For 13 crystals that contain cobalt, the density of states near the Fermi level and degree of spin polarisation near the Fermi level were calculated with LDA in GPAW 26.7.0 and collected in the table below. The crystal structures had been relaxed with r2SCAN before these calculations. Mean atomic masses were taken from the formulas, not from the calculations.

| crystal | DOS within 0.2 eV of the Fermi level (states/eV per atom) | mean atomic mass (u) | degree of spin polarisation (%) |
|---|---|---|---|
| InCo2 (P6_3/mmc) | 2.048 | 77.6 | 70 |
| CdCoO2 (P4/mmm) | 1.204 | 50.8 | 96 |
| CoRu (NiAs type) | 1.481 | 80.0 | 12 |
| Ba2CoMoO6 (Fm-3m) | 0.445 | 52.6 | 100 |
| CsCoCl3 (P6_3/mmc) | 0.941 | 59.6 | 100 |
| ZrCoF6 (Fm-3m) | 0.900 | 33.0 | 100 |
| Co6NiPt (P-6m2) | 0.738 | 75.9 | 53 |
| HfCoPtSi2 (Cmme) | 0.609 | 97.7 | 9 |
| Co2Sn (P6_3/mmc) | 1.779 | 78.9 | 59 |
| Co2As (P4/nmm) | 1.355 | 64.3 | 59 |
| CoNi3 (P6_3/mmc) | 1.567 | 58.8 | 78 |
| Co6NiIr (P-6m2) | 1.060 | 75.6 | 14 |
| CoNi (NiAs type) | 1.047 | 58.8 | 69 |

Where the mean atomic mass was higher, the degree of spin polarisation near the Fermi level was mostly lower. An example that did not follow was InCo2 against Co2As. The mean atomic mass was 77.6 u for InCo2 and 64.3 u for Co2As, yet the degree of spin polarisation near the Fermi level of InCo2 (70 %) was higher than that of Co2As (59 %).

Another exception was found for Co2Sn, which had a higher mean atomic mass than Co6NiIr (78.9 u and 75.6 u) but a degree of spin polarisation near the Fermi level that was higher (59 % and 14 %). A close match in mean atomic mass (80.0 u for CoRu, 78.9 u for Co2Sn) did not carry over to the degree of spin polarisation near the Fermi level, which was 12 % and 59 % respectively.